# Point defects in crystals that contain antimony: calculated change in volume per atom and maximum gap near the Fermi level

In the following table you will find 8 point defects in crystals that contain antimony together with their change in volume per atom and maximum gap near the Fermi level. All of these numbers were calculated with rev-vdW-DF2 in VASP 6.6.1.

| crystal | crystal structure | defect | change in volume (%) | max. gap near the Fermi level (eV) |
|---|---|---|---|---|
| Sb2Te3 | R-3m | Mg-doped, cell of 35 atoms | -1.599 | 0.28 |
| Sb2S3 | Pnma | I-doped, cell of 40 atoms | 2.243 | 1.00 |
| SbI3 | R-3 | Se-doped, cell of 32 atoms | -1.929 | 1.93 |
| GeBi2Sb2Te7 | P3m1 | Cl-doped, cell of 36 atoms | 0.023 | 0.25 |
| Ge2Sb2Te5 | P-3m1 | 20% Cl | -1.137 | 0.58 |
| Ge2BiSbTe5 | P3m1 | 5% As | -2.006 | 0.39 |
| SbSeI | Pnma | 8.33% Te | -0.609 | 1.02 |
| ScGe2SbTe5 | P3m1 | 5% I | 0.890 | 0.38 |

The change in volume per atom ranges from -2.006 % for Ge2BiSbTe5 with 5% As to 2.243 % for I-doped Sb2S3. If I sort the crystals by change in volume per atom, the maximum gaps near the Fermi level show no clear pattern along the list.